Listed below are 12 crystals of two elements together with their shear modulus, elastic constant C11 and density. These quantities were computed at the MACE-MPA-0 level, and MACE was used for all calculations.

```
crystal	structure	shear modulus (GPa)	C11 (GPa)	density (g/cm³)
Al2Ru	P4/mmm	73	226.61	5.11
TiAs	rock salt	72	301.54	6.02
InPt3	Cu3Au type	59	243.35	17.42
MoSn2	P6_422	50	140.82	9.39
YS	rock salt	48	216.79	4.73
Fe3Pd	Cu3Au type	40	156.94	8.75
Co3Se4	Fd-3m	37	152.57	6.69
Ag3Ru	Cu3Au type	37	131.73	10.32
CoAg3	R-3m	32	170.14	9.69
EuTe	rock salt	24	94.81	6.68
ZnAu	CsCl type	15	121.99	13.48
KC	I4_1/acd	13	50.02	1.62
```

The highest elastic constant C11 in the table is found for TiAs (301.54 GPa), and the lowest for KC (50.02 GPa). In most cases, the shear modulus is higher where the elastic constant C11 is higher. Contrary to this tendency, CoAg3 has a higher elastic constant C11 than MoSn2 (170.14 GPa against 140.82 GPa), while its shear modulus is lower (32 GPa against 50 GPa).